Films that contain carbon: calculated surface energy and density of states near the Fermi level

Listed below are 10 films that contain carbon together with their surface energy and density of states near the Fermi level. These values were obtained from calculations with PBEsol performed in VASP 6.6.1.

```
crystal          crystal structure    film  surface energy (J/m²)  DOS within 0.2 eV of the Fermi level (states/eV per atom)
LaC2(110)                   I4/mmm   8.3 Å                  0.634                                                        0.3
Si7C(11-20)                    R3m   7.3 Å                  1.130                                                        0.2
Nb3MoCN2(100)                 I4mm   4.4 Å                  1.626                                                        0.6
Hf4Al2CN(11-20)              P-3m1   8.0 Å                  2.412                                                        0.6
Nb4V2C3N3(100)                C2/m  13.7 Å                  2.593                                                        0.5
Zr4CN3(010)                   C2/m   8.0 Å                  2.919                                                        0.6
TiNbC(11-20)                  P3m1   4.6 Å                  2.976                                                        0.7
Zr2CN(11-20)                  R-3m   9.8 Å                  3.248                                                        0.4
WC(001)                       Cmcm   5.9 Å                  3.555                                                        0.5
Ti2VC3(001)                   Immm  13.5 Å                  3.740                                                        0.4
```

The surface energy ranged from 0.634 J/m² for LaC2(110) to 3.740 J/m² for Ti2VC3(001). No clear relation between the surface energy and the density of states near the Fermi level was evident in this table.